Films with (001) faces: band gap, ionisation energy and electron affinity

The band gap, ionisation energy and electron affinity given here for 7 films with (001) faces came from r2SCAN+rVV10 calculations run in VASP. The crystal structures had been relaxed with PBE before these calculations.

| crystal | crystal structure | film | band gap (eV) | ionisation energy (eV) | electron affinity (eV) |
|---|---|---|---|---|---|
| KSbS2(001) | C2/c | 8.9 Å | 1.645 | 4.85 | 3.202 |
| MgTi2O5(001) | Cmcm | 5.1 Å | 3.172 | 6.33 | 3.156 |
| MgS(001) | rock salt | 13.1 Å | 3.341 | 5.81 | 2.465 |
| Cs2CdF4(001) | I4/mmm | 22.3 Å | 4.624 | 5.86 | 1.239 |
| PbTe(001) | rock salt | 16.4 Å | 1.146 | 4.82 | 3.677 |
| Sr2ZrHfO6(001) | P2_1/c | 5.9 Å | 3.660 | 5.24 | 1.576 |
| TiGe2O6(001) | C2 | 17.6 Å | 4.462 | 8.53 | 4.066 |

In most pairs of crystals, the one with the higher ionisation energy also had the larger band gap. Not every pair followed it. MgTi2O5(001) had a higher ionisation energy than Sr2ZrHfO6(001) (6.33 eV against 5.24 eV), but a band gap of 3.172 eV, which was smaller than the 3.660 eV of Sr2ZrHfO6(001).

The ionisation energy was highest for TiGe2O6(001) and lowest for PbTe(001), with values of 8.53 eV and 4.82 eV. The mean ionisation energy was 6.70 eV for the 3 crystals that contain oxygen and 5.33 eV for the rest.